For 13 crystals of three elements, the maximum atomic spin moments listed here come from calculations with revPBE, carried out in SIESTA. The geometry of each crystal came from an earlier relaxation with PBEsol, a method other than the one used for the values here. The mean atomic mass shown alongside follows from the formula alone and is not a calculated result.

| crystal | mean atomic mass (u) | max. spin moment of an atom (μB) |
|---|---|---|
| HfV3O8 (Cm) | 38.28 | 1.2 |
| Ta2VN3 (Immm) | 75.81 | 1.4 |
| Co3Ag3Sn2 (P4mm) | 92.23 | 1.7 |
| VAlO3 (R32) | 25.18 | 1.8 |
| Co2CuO4 (R3m) | 35.06 | 2.4 |
| BiFeO3 (cubic perovskite) | 62.56 | 2.6 |
| CrSbO3 (P4mm) | 44.35 | 2.7 |
| FeRu2Pb (Heusler) | 116.30 | 3.2 |
| BiFeO3 (C2/m) | 62.56 | 3.3 |
| Mn2Ni3Pt3 (Pmmm) | 108.90 | 3.5 |
| MnTlF4 (P-43m) | 55.88 | 3.7 |
| MnAgF4 (P-43m) | 39.80 | 3.8 |
| MnInF4 (P-43m) | 40.96 | 4.4 |

No consistent relation between the maximum atomic spin moment and the mean atomic mass emerges from these values.